Computed values for crystals that contain antimony: volume per atom, density and maximum zone-centre phonon frequency without LO shift

For each of 16 crystals that contain antimony, the table gives the volume per atom, density and maximum zone-centre phonon frequency without LO shift as calculated with vdW-DF-C09 in SIESTA 5.4.2.

```
crystal        structure  volume per atom (Å³)  density (g/cm³)  max. phonon at Γ, no LO shift (cm⁻¹)
GaSb         zinc blende                  29.3            5.419                                 225.7
Mg3Sb2             P-3m1                  26.3            3.991                                 257.9
LiSbBr4             R-3m                  26.5            4.682                                 257.7
Ga2InSbAs2          P3m1                  27.3            5.338                                 244.4
Li2NbSbO6            R-3                  10.7            5.035                                 803.6
In3Sb2As            Imm2                  32.9            5.577                                 212.6
AlGa2SbAs2          P3m1                  25.5            4.751                                 364.1
In3AgSb2Te2        P-4m2                  34.7            5.697                                 183.0
InSb         zinc blende                  35.3            5.561                                 179.3
AlGaIn2Sb4          Amm2                  32.2            5.239                                 299.9
AlBSbN             P-6m2                  16.5            4.369                                 916.3
RuSb2               Pnnm                  21.6            8.811                                 247.2
AlSb            wurtzite                  29.7            4.163                                 323.7
BiSb                 R3m                  33.1            8.295                                 121.2
GaSbTe2Se            R3m                  27.6            6.336                                 190.0
AlSb         zinc blende                  29.8            4.147                                 318.9
```

- The highest density in the table belongs to RuSb2, at 8.811 g/cm³, and the lowest to Mg3Sb2, at 3.991 g/cm³.
- On the whole, a higher maximum zone-centre phonon frequency without LO shift goes with a lower density.
- One departure from the tendency involves Li2NbSbO6 and Mg3Sb2. Although Li2NbSbO6 has the higher maximum zone-centre phonon frequency without LO shift of the two, at 803.6 cm⁻¹ against 257.9 cm⁻¹, its density of 5.035 g/cm³ is higher than the 3.991 g/cm³ of Mg3Sb2.
- The maximum zone-centre phonon frequency without LO shift of Ga2InSbAs2, 244.4 cm⁻¹, is close to that of RuSb2, 247.2 cm⁻¹. Their densities, however, are 5.338 g/cm³ and 8.811 g/cm³.
- Going down the group, the density increases steadily: AlSb (zinc blende) 4.147 g/cm³, GaSb 5.419 g/cm³, InSb 5.561 g/cm³.

It should be borne in mind that calculations such as these do not establish whether the crystals can be made. Several exist only on paper.